# Maximum atomic spin moment and maximum gap near the Fermi level of point defects in crystals that contain oxygen

Here are 13 point defects in crystals that contain oxygen with their maximum atomic spin moment and maximum gap near the Fermi level. The values were calculated with PBEsol, using GPAW 26.7.0. For the crystal structures, a relaxation with another method, PBE, was done first.

| crystal | crystal structure | defect | max. spin moment of an atom (μB) | max. gap near the Fermi level (eV) |
|---|---|---|---|---|
| Li2TaNbO6 | R3 | Pb-doped, cell of 40 atoms | 0.2 | 3.30 |
| ZrHfO4 | P-4m2 | Hf vacancy, cell of 23 atoms | 0.4 | 3.07 |
| HfSiO4 | F-43m | B-doped, cell of 24 atoms | 0.1 | 4.56 |
| ScAlGa2O6 | R3 | Zn-doped, cell of 40 atoms | 0.1 | 3.35 |
| Zr3GeO8 | I-42m | 16.7% V | 0.9 | 2.03 |
| BeO | wurtzite | 12.5% Li, +2.4% biaxial strain in the (0001) plane | 0.1 | 6.61 |
| SnSiO4 | P2_1 | N-doped, cell of 24 atoms | 0.3 | 1.86 |
| SiO2 | C2 | B-doped, cell of 24 atoms | 0.2 | 5.38 |
| CaPtB2O6 | R-3 | 25% Si | 0.5 | 1.91 |
| TiO2 | Fd-3m | Ga-doped, cell of 24 atoms | 0.1 | 3.36 |
| LiIO3 | P6_3 | I vacancy, cell of 29 atoms | 0.3 | 1.79 |
| Li2CuW2O8 | P-1 | 6.25% N | 0.4 | 1.75 |
| Na2CaOF2 | P4/mmm | Na vacancy, cell of 23 atoms | 0.2 | 2.87 |

As a rough guide, the crystals whose maximum gap near the Fermi level is larger are mostly the ones whose maximum atomic spin moment is smaller. The tendency does not hold for Zr3GeO8 with 16.7% V and the I vacancy in LiIO3. Although Zr3GeO8 with 16.7% V has a larger maximum gap near the Fermi level (2.03 eV against 1.79 eV), its maximum atomic spin moment (0.9 μB) is larger than that of the I vacancy in LiIO3 (0.3 μB).